For this exercise we took 8 crystals of space group P-62m that contain selenium and calculated their density, lattice parameter a, minimum optical phonon frequency and maximum zone-centre phonon frequency without LO shift with PET-OMat-S, using UPET. The results are in the table.

```
crystal,density (g/cm³),a (Å),min. optical phonon at Γ (cm⁻¹),"max. phonon at Γ, no LO shift (cm⁻¹)"
K5LiSe3,2.23,8.79,32.04,369.7
V3As2Se3,6.30,7.07,49.53,298.0
Lu3Sc5Se,6.16,8.50,65.39,210.7
K5CuSe3,2.51,8.75,41.24,173.5
Tl5AgSe3,7.72,8.82,-45.86,163.0
Rb5CuSe3,3.27,9.09,24.46,159.8
Rb5AgSe3,3.34,9.28,22.35,145.4
Cs5AgSe3,3.87,9.65,17.51,140.3
```

When we sorted the crystals by maximum zone-centre phonon frequency without LO shift, the lattice parameter a mostly went the other way: where the maximum zone-centre phonon frequency without LO shift was higher, the lattice parameter a was usually smaller. Not all crystals followed this. Compared with Lu3Sc5Se, K5LiSe3 had a higher maximum zone-centre phonon frequency without LO shift, 369.7 cm⁻¹ against 210.7 cm⁻¹, and still a larger lattice parameter a, 8.79 Å against 8.50 Å. We listed imaginary frequencies as negative numbers in this table. Wherever one appeared, the structure was not stable in the form we had computed.